Crystals of two elements compared by Debye temperature and elastic constant C11

For 12 crystals of two elements, Debye temperature and elastic constant C11 were calculated with PET-MAD-S 1.6 in UPET and are tabulated below.

| crystal | structure | elastic Debye temperature (K) | C11 (GPa) |
|---|---|---|---|
| WS2 | Fd-3m | 275 | 130.18 |
| SiGe | zinc blende | 415 | 123.86 |
| SrHg2 | P6/mmm | 137 | 72.89 |
| Al5Pd | I4/mcm | 456 | 158.54 |
| CsI | CsCl type | 122 | 25.04 |
| NbN | rock salt | 457 | 560.56 |
| Au2Bi | cubic Laves | 132 | 133.39 |
| BAs | zinc blende | 655 | 251.71 |
| GaSb | wurtzite | 258 | 95.14 |
| TaN | rock salt | 302 | 617.14 |
| Mg2Pb | CdI2 type | 188 | 60.28 |
| CdO | rock salt | 368 | 221.61 |

A higher elastic constant C11 tends to go with a higher Debye temperature. Au2Bi and GaSb run against this trend. The elastic constant C11 of Au2Bi is higher (133.39 GPa against 95.14 GPa), but its Debye temperature is lower (132 K against 258 K). Extremes of elastic constant C11: TaN at 617.14 GPa and CsI at 25.04 GPa.